## Calculated defect formation energy and maximum gap near the Fermi level for point defects in crystals that contain silicon

This table contains 14 point defects in crystals that contain silicon with their defect formation energy and maximum gap near the Fermi level, calculated with r2SCAN in VASP 6.6.1.

| crystal | crystal structure | defect | defect formation energy (eV) | max. gap near the Fermi level (eV) |
|---|---|---|---|---|
| SiO2 | P4_2/mnm | H interstitial, cell of 25 atoms | 6.713 | 6.480 |
| YScSi2O7 | C2 | O interstitial, cell of 34 atoms | 1.736 | 4.630 |
| Si5GeN8 | Pm | Ge-on-Si antisite (site 4 of 5), cell of 28 atoms | 2.672 | 4.523 |
| Ti2SiGeO8 | C2 | O vacancy (site 1 of 4), cell of 23 atoms | 3.871 | 3.622 |
| Ge2SiN4 | I-42d | Si-on-Ge antisite, cell of 28 atoms | -2.455 | 3.135 |
| Si5GeC6 | P3m1 | Cu interstitial, cell of 49 atoms | 6.086 | 2.213 |
| HfSiC2 | R3m | Si-on-Hf antisite, cell of 28 atoms | 0.349 | 1.615 |
| ZrSiC2 | R3m | O interstitial, cell of 65 atoms | -2.815 | 1.198 |
| SiC | P6_3mc | Si vacancy (site 3 of 3), cell of 47 atoms | 7.295 | 0.769 |
| Si9Ge | Cm | Ge interstitial, cell of 31 atoms | 4.500 | 0.695 |
| Si5Sn3 | P-43m | Sn-on-Si antisite (next to 1 Si and 3 Sn), cell of 32 atoms | 0.352 | 0.632 |
| In2CdSiAs4 | I-42m | In-on-Si antisite, cell of 32 atoms | 0.485 | 0.579 |
| SiGe | P-6m2 | Ge-on-Si antisite, cell of 36 atoms | -0.045 | 0.551 |
| Si4Ge5Sn | I-4m2 | Si interstitial, cell of 31 atoms | 4.310 | 0.234 |

Maximum gap near the Fermi level ranges from 0.234 eV for the Si interstitial in Si4Ge5Sn to 6.480 eV for the H interstitial in SiO2. In this table, maximum gap near the Fermi level does not follow defect formation energy in any clear way.